### Crystals that contain bromine and their mean nearest-neighbour distance and density of states near the Fermi level

The table lists the mean nearest-neighbour distance and density of states near the Fermi level of 6 crystals that contain bromine, as calculated with optB88-vdW in CP2K. The mean atomic mass follows from the composition and is therefore not a calculated result.

| crystal | mean nearest-neighbour distance (Å) | DOS within 0.2 eV of the Fermi level (states/eV per atom) | mean atomic mass (u) |
|---|---|---|---|
| InSnPBr (R3m) | 2.89 | 0.5 | 86.10 |
| Cs2TeBrF6 (Fm-3m) | 2.46 | 0.4 | 58.73 |
| Cs2SeBrF6 (Fm-3m) | 2.33 | 0.4 | 53.87 |
| Rb2TeBrF6 (Fm-3m) | 2.45 | 0.4 | 49.24 |
| K2TeBrF6 (Fm-3m) | 2.44 | 0.4 | 39.97 |
| Cs2SBrF6 (Fm-3m) | 2.24 | 0.4 | 49.18 |

A larger mean nearest-neighbour distance is in general accompanied by a higher mean atomic mass. An exception is formed by Rb2TeBrF6 and Cs2SeBrF6: Rb2TeBrF6 has the larger mean nearest-neighbour distance (2.45 Å against 2.33 Å), yet its mean atomic mass is lower (49.24 u against 53.87 u).